### Table: bulk modulus, longitudinal speed of sound, maximum zone-centre phonon frequency without LO shift and Young's modulus of crystals of three elements

Calculated bulk modulus, longitudinal speed of sound, maximum zone-centre phonon frequency without LO shift and Young's modulus for 15 crystals of three elements are tabulated here. Method: MACE-MPA-0, program: MACE 0.3.16.

| crystal | structure | bulk modulus (GPa) | longitudinal speed of sound (km/s) | max. phonon at Γ, no LO shift (cm⁻¹) | Young's modulus (GPa) |
|---|---|---|---|---|---|
| In5Cu6Ag | P3m1 | 62 | 2.93 | 203 | 15 |
| SiPbO3 | cubic perovskite | 148 | 5.24 | 489 | 181 |
| In2AsP | P-4m2 | 61 | 4.34 | 288 | 65 |
| Al2CoPt | Heusler | 185 | 4.98 | 305 | 118 |
| In2AsP | R3m | 60 | 4.32 | 290 | 64 |
| Mg2TiB6 | C2/m | 198 | 11.03 | 758 | 360 |
| Ga2B3P5 | Imm2 | 102 | 6.85 | 488 | 138 |
| TaNbSi | Ima2 | 244 | 6.13 | 355 | 280 |
| Nb6As5P | P-62m | 164 | 6.27 | 274 | 261 |
| ZrTi4N5 | I4/m | 245 | 8.63 | 589 | 346 |
| Ni4Sb3S5 | R3 | 92 | 4.98 | 311 | 117 |
| CdCu5O6 | P3m1 | 116 | 4.79 | 488 | 42 |
| Al7Sb3P4 | R3m | 73 | 5.87 | 425 | 82 |
| NbVN | P3m1 | 234 | 6.40 | 494 | 133 |
| Al2SnO5 | Cmcm | 174 | 7.74 | 819 | 206 |

The Young's modulus and the longitudinal speed of sound tend to rise together, with some exceptions. The comparison between TaNbSi and Ga2B3P5 breaks the pattern. The Young's modulus is 280 GPa for TaNbSi and 138 GPa for Ga2B3P5, but the longitudinal speed of sound of TaNbSi, 6.13 km/s, is lower than the 6.85 km/s found for Ga2B3P5.

NbVN and SiPbO3 give one more exception. Although the Young's modulus of SiPbO3 is higher (181 GPa compared with 133 GPa), the longitudinal speed of sound of SiPbO3 is lower: 5.24 km/s compared with 6.40 km/s for NbVN. Crystals that contain indium, 3 in all, show a mean Young's modulus of 48 GPa. For the others the mean is 189 GPa.